Using UPET at the PET-OMAD-S level, we obtain the elastic constant C44, mean nearest-neighbour distance and shear modulus for 11 crystals that contain nitrogen. The table below summarizes them. The calculations say nothing about whether all of these crystals can be made. Some of them are purely hypothetical.

```
crystal   structure  C44 (GPa)  mean nearest-neighbour distance (Å)  shear modulus (GPa)
Y3GaN4        P-43m       37.5                                 2.12                29.13
Ga4SbP2N      P-4m2       49.8                                 2.27                38.96
YScGaN3        P3m1       71.8                                 2.24                72.50
Hf2MoN3       P-3m1      185.8                                 2.20                90.56
ScIn2N3       P-3m1       86.9                                 2.28               100.49
TiTaN          P31m      132.3                                 2.10               122.41
MoN         WC type       99.9                                 2.17               123.12
Nb2V2CN3       P4mm       76.7                                 2.07               127.66
Hf3InN4       Pm-3m      104.1                                 2.27               129.20
Sc6GaN7        R-3m      110.5                                 2.21               129.28
HfMo3N4       P-3m1      231.7                                 2.18               181.68
```

As a rule, though not without exception, the crystals with the higher shear modulus also show the higher elastic constant C44. Nb2V2CN3 and Hf2MoN3 depart from the trend. With a shear modulus of 127.66 GPa, Nb2V2CN3 exceeds Hf2MoN3 (90.56 GPa), yet the elastic constant C44 of Nb2V2CN3, 76.7 GPa, is lower than that of Hf2MoN3, 185.8 GPa.

A comparison of Hf3InN4 with TiTaN gives one more exception. The shear modulus is higher for Hf3InN4 (129.20 GPa) than for TiTaN (122.41 GPa), but the elastic constant C44 is lower for Hf3InN4 (104.1 GPa) than for TiTaN (132.3 GPa). A mean shear modulus of 67.47 GPa characterizes the 4 crystals that contain gallium, compared with 125.02 GPa for the others.